Calculated values of the bulk modulus, elastic constant C44, shear modulus and elastic constant C13 are reported for 9 crystals that contain sodium. All calculations were performed with SevenNet at the SevenNet-0 level.

```
crystal             bulk modulus (GPa)  C44 (GPa)  shear modulus (GPa)  C13 (GPa)
Na5CuSb2 (R-3m)                     20       0.35                    3        8.2
Na2GaCoO4 (P-3m1)                   87      29.04                   40       28.7
NaGdSeS (R3m)                       38      16.93                   21       21.9
Na2TaNbO6 (P4/mmm)                 187      67.50                   97       77.8
NaAg4P2 (R-3m)                      51      13.33                   11       33.4
NaNiCuS2 (P3m1)                     48      11.55                   16       28.1
Na2Li2TeSe (R3m)                    22      12.66                    9       17.9
Na2Li2I2O (I4/mmm)                  21       8.38                   10       15.3
Na8HfO6 (R-3)                       61      42.06                   27       40.3
```

As a general tendency, crystals whose bulk modulus is higher also have a higher elastic constant C13. One counterexample is found in Na2GaCoO4, whose bulk modulus is higher than that of NaAg4P2 (87 GPa against 51 GPa) while its elastic constant C13 is lower (28.7 GPa against 33.4 GPa). The bulk moduli range from 20 GPa for Na5CuSb2 to 187 GPa for Na2TaNbO6. A mean bulk modulus of 89 GPa is found for the 4 crystals that contain oxygen, and of 36 GPa for the others.